This table holds calculated maximum atomic spin moment and degree of spin polarisation near the Fermi level for 8 crystals that contain cobalt. The calculations were done in VASP at the SCAN level. The calculations used structures that had first been relaxed with PBE.

```
crystal      structure  max. spin moment of an atom (μB)  degree of spin polarisation (%)
MnCoB2          P2_1/m                              2.18                               56
AlCoAgPt          P4mm                              1.56                               37
MnCoNiPt          P4mm                              3.51                               59
Ti3Co3SiGe2      P-62m                              0.59                                8
TiCoGe2         P4/mmm                              0.81                                4
TmCo2Si2        I4/mmm                              1.76                               50
ZnCo3C           Pm-3m                              1.51                               56
CoRu              C2/m                              1.66                                9
```

Of the crystals in the table, MnCoNiPt has the highest degree of spin polarisation near the Fermi level (59 %) and TiCoGe2 the lowest (4 %). Crystals with a larger maximum atomic spin moment mostly have a higher degree of spin polarisation near the Fermi level as well. Compare CoRu with ZnCo3C. The maximum atomic spin moment of CoRu is larger (1.66 μB against 1.51 μB), while its degree of spin polarisation near the Fermi level is lower (9 % against 56 %), contrary to the tendency.